The following table covers 9 crystals of three elements and gives their band gaps as calculated with rVV10 in VASP 6.6.1. A prior PBEsol relaxation fixes the structures used here. The formula alone sets the mean atomic mass, so this column is not a calculated result.

| crystal | band gap (eV) | mean atomic mass (u) |
|---|---|---|
| LuYHg6 (R-3m) | 0.00 | 183 |
| MgAuPd6 (P4/mmm) | 0.00 | 107 |
| Zn3Hg2S5 (R3m) | 0.25 | 76 |
| Ge5PbC2 (P3m1) | 0.00 | 74 |
| Cs3Rb5O4 (Cm) | 0.24 | 74 |
| AlHgO2 (R-3m) | 0.00 | 65 |
| Ga2InN3 (Imm2) | 0.65 | 49 |
| SiGe5C6 (P31m) | 0.73 | 39 |
| Si2SnC3 (P3m1) | 0.86 | 35 |

Crystals with a higher mean atomic mass mostly have a smaller band gap. Compare Zn3Hg2S5 and AlHgO2. The mean atomic mass of Zn3Hg2S5 is higher, 76 u against 65 u, yet its band gap of 0.25 eV is larger than the 0.00 eV of AlHgO2.